## Crystals that contain nitrogen: calculated minimum optical phonon frequency and Fermi velocity

The table below lists the minimum optical phonon frequency and Fermi velocity of 9 crystals that contain nitrogen. All values were calculated with optB88-vdW in SIESTA.

| crystal | min. optical phonon at Γ (cm⁻¹) | mean Fermi velocity (×10⁵ m/s) |
|---|---|---|
| TaWN2 (P-6m2) | 119.54 | 5.229 |
| MoN (NiAs type) | 147.44 | 6.602 |
| WMoN2 (P-3m1) | 130.27 | 7.002 |
| HfTiCN (P4/mmm) | 217.10 | 6.622 |
| HfGeN2 (P4/mmm) | -81.91 | 6.888 |
| ZrTiCN (P4/mmm) | 236.25 | 6.414 |
| TiMoCN (P4/mmm) | 184.77 | 5.693 |
| Ba2N (R-3m) | 65.67 | 2.935 |
| TiTaN2 (Imm2) | 220.02 | 2.426 |

No clear relation between the Fermi velocity and the minimum optical phonon frequency was evident in this table. The crystals WMoN2 and HfGeN2 had nearly the same Fermi velocity (7.002 ×10⁵ m/s and 6.888 ×10⁵ m/s) but clearly different values of minimum optical phonon frequency (130.27 cm⁻¹ and -81.91 cm⁻¹). In the table of phonon frequencies, negative values denoted imaginary frequencies, which indicated that the structure was not stable in the form considered.